For this table we took 11 crystals of three elements and ran PBE calculations in VASP to get their maximum atomic spin moment, volume per atom and formation energy. The mean atomic mass was simply worked out from each formula and was not part of the calculated results.

```
crystal    structure  max. spin moment of an atom (μB)  volume per atom (Å³)  mean atomic mass (u)  formation energy (eV/atom)
MgMnSe2        P-3m1                               4.3                  20.7                    59                       -0.80
Fe3AsO7          R3m                               4.0                  12.8                    32                       -1.12
CaMn4Pd       Cmc2_1                               3.6                  17.7                    61                        0.27
NaFe3Si2        Imma                               2.0                  14.1                    41                       -0.08
ScCr4Sb2      P4_2nm                               0.9                  16.8                    71                        0.01
NiCu2Ru       P4/mmm                               0.8                  12.4                    72                        0.29
Lu3Co3Sb4      I-43d                               0.1                  20.6                   119                       -0.58
SrNi4Ge2      I4/mcm                               0.0                  15.1                    67                       -0.34
Sr2CdNi2        C2/c                               0.0                  23.9                    81                       -0.11
HfVB2       P6_3/mmc                               0.0                  11.9                    63                       -0.62
La7Fe2Pb      P4/mbm                               0.0                  30.3                   129                       -0.06
```

As a tendency rather than a strict rule, the crystals with the higher mean atomic masses had the smaller maximum atomic spin moments. NiCu2Ru and HfVB2 were among the cases that broke the trend. With 72 u, NiCu2Ru had a mean atomic mass that was higher than the 63 u of HfVB2, and still its maximum atomic spin moment of 0.8 μB was larger than the 0.0 μB of HfVB2.